The data set covers 12 single layers. Their ionisation energy, mean nearest-neighbour distance, band gap and electron affinity are computed values, from PBE+D3(BJ) calculations run in Quantum ESPRESSO.

| crystal | ionisation energy (eV) | mean nearest-neighbour distance (Å) | band gap (eV) | electron affinity (eV) |
|---|---|---|---|---|
| Bi2TeSe2 | 5.897 | 2.941 | 1.18 | 4.71 |
| Al2PCl | 6.058 | 2.252 | 0.66 | 5.40 |
| In2S3 | 6.868 | 2.583 | 1.09 | 5.78 |
| GeSnSe4 | 5.707 | 2.610 | 0.23 | 5.48 |
| BiSbS2I2 | 6.193 | 2.753 | 1.74 | 4.45 |
| P | 4.909 | 2.221 | 0.72 | 4.19 |
| Hg2SiO4 | 6.651 | 1.736 | 2.79 | 3.86 |
| Sn2BrN | 5.314 | 2.386 | 0.52 | 4.79 |
| Al2SeS | 6.059 | 2.385 | 2.08 | 4.00 |
| InSb2S4Cl | 6.053 | 2.566 | 1.64 | 4.41 |
| NaBiCl4 | 7.577 | 2.731 | 2.85 | 4.72 |
| CdHgCl4 | 7.670 | 2.666 | 2.74 | 4.93 |

As a rule, though not without exception, a larger band gap is accompanied by a higher ionisation energy in this set. Al2SeS and In2S3 go against this tendency. The band gap of Al2SeS is larger (2.08 eV compared with 1.09 eV), but its ionisation energy, at 6.059 eV, is lower than the 6.868 eV of In2S3. Of the crystals listed, GeSnSe4 has the smallest band gap (0.23 eV) and NaBiCl4 the largest (2.85 eV).